Listed below are the ionisation energy, electron affinity and minimum direct gap of 14 films that contain tellurium, as calculated with PBE using CP2K. Structural relaxation was carried out with PBEsol before the calculations reported here.

| crystal | crystal structure | film | ionisation energy (eV) | electron affinity (eV) | minimum direct gap (eV) |
|---|---|---|---|---|---|
| Zn2Te3O8(001) | C2/c | 17.3 Å | 5.80 | 2.5 | 3.3 |
| Sc2TeSe2(100) | I-4m2 | 4.1 Å | 5.60 | 4.3 | 1.3 |
| TaBiTe4(100) | Pmn2_1 | 3.9 Å | 5.44 | 3.6 | 1.9 |
| Cd2SnTeSe2(11-20) | P3m1 | 4.2 Å | 5.35 | 3.3 | 2.1 |
| YAgTe2(100) | P-42_1m | 17.3 Å | 5.18 | 4.5 | 0.7 |
| Hg5Te2Se2S(11-20) | R3m | 4.4 Å | 5.13 | 3.7 | 1.4 |
| Sn2TeSe(11-20) | R-3m | 4.3 Å | 4.68 | 3.7 | 1.1 |
| Bi2Sb2Te5Se(010) | Cm | 6.4 Å | 4.58 | 4.4 | 0.2 |
| Ge2SnTe2Se(11-20) | P3m1 | 6.3 Å | 4.56 | 4.2 | 0.6 |
| Sc2GeTe2Se2(100) | Imm2 | 14.0 Å | 4.52 | 4.2 | 0.6 |
| Pb3TeSeS(11-20) | P3m1 | 10.9 Å | 4.50 | 3.9 | 0.9 |
| Ge4Sn2Te3Se3(010) | Cm | 12.5 Å | 4.49 | 4.0 | 0.6 |
| PtTe2(10-10) | CdI2 type | 3.5 Å | 4.33 | 3.9 | 1.2 |
| CdPb3Te4(11-20) | R-3m | 11.2 Å | 4.31 | 3.7 | 0.6 |

The minimum direct gaps and electron affinities in the table are broadly anticorrelated: crystals with a larger minimum direct gap mostly show a smaller electron affinity. An exception to this trend is Sc2TeSe2(100): its minimum direct gap is larger than that of CdPb3Te4(11-20) (1.3 eV vs 0.6 eV), yet its electron affinity is larger (4.3 eV vs 3.7 eV). The largest electron affinity in the table is found for YAgTe2(100), at 4.5 eV, and the smallest for Zn2Te3O8(001), at 2.5 eV.